Entries: 14 films that contain cobalt. Columns: surface energy and mean nearest-neighbour distance, as calculated with MACE-MPA-0 in MACE.

| crystal | crystal structure | film | surface energy (J/m²) | mean nearest-neighbour distance (Å) |
|---|---|---|---|---|
| CoGe2(10-10) | CdI2 type | 7.9 Å | 0.578 | 2.32 |
| CoNiSi2(001) | P2_1 | 13.3 Å | 1.463 | 2.32 |
| Al2CoCu(110) | P4/mmm | 10.2 Å | 1.475 | 2.45 |
| GaCo(110) | CsCl type | 8.1 Å | 1.477 | 2.46 |
| MnCoNi2(110) | F-43m | 4.0 Å | 1.598 | 2.37 |
| CoPd(10-10) | R-3m | 6.2 Å | 1.622 | 2.49 |
| CoNiPt2(110) | Pmmm | 6.4 Å | 1.737 | 2.61 |
| Co3Si2(11-20) | P-6m2 | 5.6 Å | 1.858 | 2.29 |
| CoNi3(0001) | P6_3/mmc | 4.0 Å | 1.873 | 2.41 |
| MnGaCo2(110) | Heusler | 6.1 Å | 1.970 | 2.45 |
| FeCoNi2(110) | Pmmm | 6.0 Å | 2.064 | 2.45 |
| Co3Cu(100) | I4/mmm | 3.5 Å | 2.106 | 2.39 |
| Ti2CoPtSi2(010) | P2_1/m | 5.6 Å | 2.381 | 2.38 |
| CoB(001) | Pnma | 5.8 Å | 2.538 | 1.92 |

The surface energy spans 0.578 J/m² (CoGe2(10-10)) to 2.538 J/m² (CoB(001)). This table shows no consistent relation between the surface energy and the mean nearest-neighbour distance.